The table lists effective electron mass and band gap for 12 crystals that contain aluminium. All values were calculated with PBEsol in VASP.

```
crystal	electron mass (mₑ)	band gap (eV)
Al7GaSb4As4 (Cm)	0.12	0.43
AlGaInAs3 (Cm)	0.04	0.52
AlInAs2 (F-43m)	0.05	0.60
YSc4AlIn2N8 (Pm)	0.33	0.83
Al3GaInAs5 (Cm)	0.07	0.90
Al2GaInN4 (R3m)	0.18	1.01
Al3As3N8 (Pm)	0.33	1.06
Al4GaAs4P (R3m)	0.14	1.21
Al2Ag2S3O (C2)	0.28	1.82
Al2Cl3F3 (Fmmm)	0.37	2.19
NaZr2AlO6 (Pmm2)	0.49	2.26
Al2SnO4 (Ama2)	0.89	3.51
```

Of these crystals, Al2SnO4 has the largest effective electron mass, at 0.89 mₑ. AlGaInAs3 has the smallest effective electron mass, at 0.04 mₑ. Most pairs of crystals follow one pattern. The one with the larger effective electron mass also has the larger band gap.

Not every pair fits. For YSc4AlIn2N8 the effective electron mass is 0.33 mₑ, for Al4GaAs4P it is 0.14 mₑ, so YSc4AlIn2N8 has the larger effective electron mass. Its band gap, 0.83 eV, is still smaller than that of Al4GaAs4P, 1.21 eV. Crystals that contain oxygen, 3 of them, have a mean effective electron mass of 0.55 mₑ. The remaining ones have a mean of 0.18 mₑ.